Comparing minimum direct gap and lattice parameter c among crystals of space group I4/mcm

For 6 crystals of space group I4/mcm, the minimum direct gap and lattice parameter c were computed with PBEsol. The program used was the unnamed code. The table summarises the results.

| crystal | minimum direct gap (eV) | c (Å) |
|---|---|---|
| NaInTe2 | 0.71 | 7.1243 |
| KInTe2 | 1.14 | 7.2709 |
| RbInTe2 | 1.31 | 7.3490 |
| SrSnO3 | 1.91 | 8.2421 |
| SrHfO3 | 4.09 | 8.2713 |
| SrZrO3 | 3.75 | 8.3236 |

The minimum direct gap ranges from 0.71 eV for NaInTe2 to 4.09 eV for SrHfO3. Broadly speaking, the lattice parameter c increases with the minimum direct gap in this set, so that a larger minimum direct gap generally means a larger lattice parameter c. The tendency does not hold for every pair. Compare SrHfO3 and SrZrO3: SrHfO3 has the larger minimum direct gap (4.09 eV against 3.75 eV), while its lattice parameter c is smaller (8.2713 Å against 8.3236 Å). Averaged over the 3 crystals that contain indium, the minimum direct gap comes to 1.05 eV, compared with 3.25 eV for the others. In the series NaInTe2 0.71 eV, KInTe2 1.14 eV, RbInTe2 1.31 eV, a single element is replaced by the next one down its group, and each replacement raises the minimum direct gap.